## A comparison of minimum optical phonon frequency and formation energy across crystals of three elements

Here we consider 13 crystals of three elements and report their minimum optical phonon frequency and formation energy, which were calculated at the PBEsol level with the unnamed plane-wave code.

| crystal | min. optical phonon at Γ (cm⁻¹) | formation energy (eV/atom) |
|---|---|---|
| Na3CrF6 (P-31c) | 64.8 | -2.75 |
| ZrGe2O6 (P-31m) | 172.3 | -2.31 |
| ScTaS2 (P-6m2) | -65.2 | -1.06 |
| BeCu3O4 (P-43m) | 55.4 | -1.00 |
| YTaC2 (R-3m) | 144.0 | -0.57 |
| Ti2AlIr (P4/mmm) | 129.5 | -0.57 |
| La2GaIn (P4/mmm) | 76.3 | -0.54 |
| ThAl8Fe4 (I4/mmm) | 107.0 | -0.41 |
| MgSn2P2 (R-3m) | 75.0 | -0.26 |
| NbMnC (Pnc2) | 97.9 | -0.22 |
| In4CuAu (P4/mmm) | 67.2 | -0.13 |
| Ga2BiN3 (Imm2) | 81.6 | -0.01 |
| TiTaCu2 (Heusler) | 126.8 | 0.08 |

Of all entries, TiTaCu2 shows the highest formation energy and Na3CrF6 the lowest. For these crystals, the minimum optical phonon frequency and the formation energy appear to vary independently of one another.

Negative numbers in the phonon table follow a common convention: they denote imaginary frequencies. A structure with an imaginary frequency is not stable in the form considered here.